r2SCAN+D3(BJ) calculations in VASP 6.6.1 supply the effective hole mass, band gap, density and volume per atom for the 12 crystals that contain selenium of this table.

<table>
<tr><th>crystal</th><th>hole mass (mₑ)</th><th>band gap (eV)</th><th>density (g/cm³)</th><th>volume per atom (Å³)</th></tr>
<tr><td>LiNbSe2O7 (Cmcm)</td><td>1.061</td><td>2.748</td><td>4.24</td><td>13.2</td></tr>
<tr><td>WMo2Se3S3 (Cm)</td><td>0.789</td><td>1.059</td><td>6.78</td><td>19.3</td></tr>
<tr><td>W3MoTe2Se2S4 (Pm)</td><td>0.942</td><td>0.798</td><td>8.04</td><td>20.5</td></tr>
<tr><td>ZrHf2SeS5 (P3m1)</td><td>0.334</td><td>0.819</td><td>5.56</td><td>22.8</td></tr>
<tr><td>Ga2In2SeS3 (Cm)</td><td>0.374</td><td>1.415</td><td>4.57</td><td>24.7</td></tr>
<tr><td>AlGa2In3Se3S3 (Cm)</td><td>0.389</td><td>1.268</td><td>4.61</td><td>25.3</td></tr>
<tr><td>Bi4P2Se3 (P-3m1)</td><td>0.223</td><td>0.510</td><td>7.76</td><td>27.0</td></tr>
<tr><td>Ge3SnSe4S4 (P1)</td><td>0.566</td><td>1.815</td><td>3.98</td><td>27.1</td></tr>
<tr><td>Sb2Se3 (Pnma)</td><td>0.536</td><td>1.084</td><td>5.78</td><td>27.6</td></tr>
<tr><td>Al4Ga2In2Te3Se5 (Pm)</td><td>0.367</td><td>1.243</td><td>4.60</td><td>28.3</td></tr>
<tr><td>AlIn3Se4 (Cm)</td><td>0.304</td><td>1.157</td><td>5.04</td><td>28.3</td></tr>
<tr><td>In3Se2S (Cm)</td><td>0.274</td><td>0.974</td><td>5.19</td><td>28.5</td></tr>
</table>

As a rule, the density is lower where the band gap is larger, with some exceptions. WMo2Se3S3 has a larger band gap than ZrHf2SeS5 (1.059 eV against 0.819 eV). Its density, at 6.78 g/cm³, is nevertheless higher than the 5.56 g/cm³ of ZrHf2SeS5. The density ranges from 3.98 g/cm³ for Ge3SnSe4S4 to 8.04 g/cm³ for W3MoTe2Se2S4.